Mean nearest-neighbour distance, minimum direct gap and ionisation energy of films that contain gallium

Here we look at 13 films that contain gallium. Their mean nearest-neighbour distance, minimum direct gap and ionisation energy were calculated with PBE, using GPAW 26.7.0, and are given in the table.

| crystal | crystal structure | film | mean nearest-neighbour distance (Å) | minimum direct gap (eV) | ionisation energy (eV) |
|---|---|---|---|---|---|
| NbGaC2(10-10) | P6_3mc | 5.9 Å | 1.978 | 0.3 | 3.6 |
| VGaC2(10-10) | P6_3mc | 11.4 Å | 1.902 | 0.2 | 3.9 |
| Ga5Sb2As3(100) | C2 | 9.4 Å | 2.564 | 0.9 | 4.5 |
| AlGa4Sb5(100) | Imm2 | 8.8 Å | 2.676 | 0.7 | 4.6 |
| Ga2BiAs(11-20) | P3m1 | 6.5 Å | 2.559 | 0.7 | 4.6 |
| Ga3Sb2As(100) | Imm2 | 8.6 Å | 2.552 | 1.0 | 4.7 |
| GaIn2Sb2As(11-20) | P3m1 | 6.7 Å | 2.672 | 0.7 | 4.7 |
| AlGa5As6(010) | Cm | 18.3 Å | 2.483 | 0.8 | 5.0 |
| AlGa3SbAs3(11-20) | P3m1 | 6.2 Å | 2.498 | 0.6 | 5.1 |
| GaCuAsBr(11-20) | R3m | 8.1 Å | 2.372 | 1.3 | 5.2 |
| Ga2BAs3(100) | Imm2 | 3.8 Å | 2.167 | 1.7 | 5.2 |
| Al3Ga2SbAs4(11-20) | R3m | 4.1 Å | 2.453 | 1.8 | 5.4 |
| Ga2CS(11-20) | R3m | 3.5 Å | 2.037 | 1.8 | 5.4 |

Most of the time, the crystals whose minimum direct gap is larger are also the ones whose ionisation energy is higher. Ga5Sb2As3(100) and AlGa3SbAs3(11-20) depart from this pattern. The minimum direct gap is larger for Ga5Sb2As3(100) (0.9 eV) than for AlGa3SbAs3(11-20) (0.6 eV), yet the ionisation energy of Ga5Sb2As3(100), at 4.5 eV, is lower than the 5.1 eV found for AlGa3SbAs3(11-20).